Crystals of space group I4mm: minimum direct gap and effective hole mass

The table lists the minimum direct gap and effective hole mass of 7 crystals of space group I4mm, calculated with mBJ in VASP 6.6.1. These calculations were performed on structures that had already been relaxed at the r2SCAN level.

\begin{tabular}{lrr}
\hline
crystal & minimum direct gap (eV) & hole mass (mₑ) \\
\hline
BaHf2PbO6 & 4.9 & 1.201 \\
LaMgAlO4 & 4.2 & 2.323 \\
Sr3HfTiO7 & 3.2 & 1.666 \\
Ca3HfTiO7 & 3.2 & 1.633 \\
LaScCdO4 & 2.3 & 1.104 \\
LaScZnO4 & 1.8 & 0.817 \\
Sc3AlGaN5 & 1.3 & 0.406 \\
\hline
\end{tabular}

Crystals with a larger effective hole mass tend to have a larger minimum direct gap as well. Against this tendency, the minimum direct gap of Sr3HfTiO7 (3.2 eV) is smaller than that of BaHf2PbO6 (4.9 eV), even though the effective hole mass of Sr3HfTiO7 (1.666 mₑ) is larger than that of BaHf2PbO6 (1.201 mₑ). A mean effective hole mass of 0.776 mₑ is obtained for the 3 crystals that contain scandium, compared with 1.706 mₑ for the others.